For 16 films with (11-20) faces that contain tin, the table gives band gap and electron affinity. The values come from PBE calculations run in GPAW.

```
crystal             crystal structure                    film  band gap (eV)  electron affinity (eV)
SiGeSn2(11-20)                    R3m         4.3 Å, H-capped            1.8                     3.1
SiGe3Sn2(11-20)                  P3m1         4.2 Å, H-capped            1.6                     3.3
SnPb2TeS2(11-20)                 P3m1                   4.3 Å            1.4                     3.3
CdSnTeSe(11-20)                   R3m                   6.5 Å            1.4                     3.6
SiSn(11-20)                      P3m1         6.4 Å, H-capped            1.3                     3.5
Si5Sn(11-20)                     P3m1         8.0 Å, H-capped            1.2                     3.5
CdSnTe3(11-20)                    R3m                   4.4 Å            1.1                     4.0
Si3Sn(11-20)                      R3m        12.2 Å, H-capped            0.9                     3.6
Si3GeSnC3(11-20)                 P3m1                   3.4 Å            0.7                     4.1
Mg2Sn2As3P(11-20)                   –   9 Å, P at the surface            0.6                     4.5
MgSnAs2(11-20)                      –  9 Å, As at the surface            0.6                     4.5
SnPb2Se2S(11-20)                 P3m1                   6.5 Å            0.5                     3.9
Ge2SnPb3C2(11-20)                P3m1                   4.1 Å            0.5                     4.0
Mg2Sn2SbAs3(11-20)                  –  9 Å, Sb at the surface            0.5                     4.4
Ge3Sn(11-20)                      R3m        12.7 Å, H-capped            0.2                     4.2
SiSnC2(11-20)                    P3m1                   5.0 Å            0.0                     4.7
```

As a rule, the entries with a larger band gap are those with a smaller electron affinity. Compare Si3GeSnC3(11-20) with SnPb2Se2S(11-20). Si3GeSnC3(11-20) has the larger band gap, 0.7 eV against 0.5 eV, and still its electron affinity of 4.1 eV is larger than the 3.9 eV of SnPb2Se2S(11-20). Likewise, Mg2Sn2As3P(11-20) has a larger band gap than Ge2SnPb3C2(11-20), 0.6 eV compared with 0.5 eV, while its electron affinity is larger, with 4.5 eV for Mg2Sn2As3P(11-20) and 4.0 eV for Ge2SnPb3C2(11-20).